For 17 point defects in crystals that contain strontium, r2SCAN calculations in VASP yield the distance to the site's neighbours and change in volume per atom shown in the table.

```
crystal    crystal structure                      defect  mean distance to neighbours (Å)  change in volume (%)
SrPd2As2              I4/mmm  Ba-doped, cell of 25 atoms                            3.412                 1.352
SrCa3F8                Pm-3m                     12.5% O                            2.640                 1.165
SrAu2O4               I4_1/a  Sc-doped, cell of 28 atoms                            2.349                -4.597
Sr3P2O8                 R-3m                     12.5% F                            2.268                 3.365
SrCl2               fluorite  Ba-doped, cell of 24 atoms                            3.126                 1.867
BaSrTi2O6               Amm2                     8.33% F                            2.123                 0.715
SrC2                  I4/mmm   Y-doped, cell of 24 atoms                            2.750                -4.861
BaSrZr2O6               Imm2                     8.33% F                            2.217                 1.008
SrLiTiH6               F-43m  Cd-doped, cell of 36 atoms                            1.962                 2.912
SrRuP2O8                C2/m                     12.5% N                            1.667                 0.906
SrSiO3      cubic perovskite   Y-doped, cell of 40 atoms                            2.542                 1.675
Sr2NiWO6                I4/m                     8.33% N                            1.887                -1.513
SrAgBiSe3             P2_1/m  Hf-doped, cell of 24 atoms                            2.735                -2.566
SrCuP               P6_3/mmc                    12.5% Cd                            2.519                 2.732
SrPtAs              P6_3/mmc                      25% Ca                            3.216                -2.407
SrWO4                 I4_1/a                      25% Lu                            2.373                -6.212
SrSi2                 P4_132                    12.5% Ge                            2.464                 1.224
```

Across the table, the distance to the site's neighbours and the change in volume per atom vary without a clear connection. The mean change in volume per atom is 2.334 % over the 3 crystals that contain phosphorus and -0.731 % over the others.